### Calculated density, lattice parameter a and effective electron mass of crystals of space group Pn-3m

The table below lists the density, lattice parameter a and effective electron mass of 6 crystals of space group Pn-3m, calculated with LDA in Quantum ESPRESSO 7.5. From the formula alone follows the mean atomic mass, so this column is not a calculated result.

<table>
<tr><th>crystal</th><th>density (g/cm³)</th><th>a (Å)</th><th>electron mass (mₑ)</th><th>mean atomic mass (u)</th></tr>
<tr><td>Ag2Se</td><td>5.8</td><td>5.513</td><td>0.27</td><td>98.24</td></tr>
<tr><td>Ag2S</td><td>5.7</td><td>5.261</td><td>0.37</td><td>82.60</td></tr>
<tr><td>Ba2Cl3F</td><td>3.9</td><td>6.955</td><td>0.46</td><td>66.67</td></tr>
<tr><td>Ba2ClF3</td><td>4.6</td><td>6.442</td><td>0.48</td><td>61.18</td></tr>
<tr><td>Sr2ClF3</td><td>4.0</td><td>6.052</td><td>0.49</td><td>44.61</td></tr>
<tr><td>Na3LiO2</td><td>2.5</td><td>5.266</td><td>0.38</td><td>17.98</td></tr>
</table>

Of all entries, Sr2ClF3 has the largest effective electron mass (0.49 mₑ) and Ag2Se the smallest (0.27 mₑ). Across the table, mean atomic mass and effective electron mass tend to move in opposite directions: where the mean atomic mass is higher, the effective electron mass is mostly smaller.

This does not hold for Ba2ClF3 and Na3LiO2. The mean atomic mass of Ba2ClF3 is higher (61.18 u against 17.98 u), while its effective electron mass is larger (0.48 mₑ against 0.38 mₑ). Averaged over the 3 crystals that contain chlorine, the effective electron mass is 0.48 mₑ, compared with 0.34 mₑ for the rest.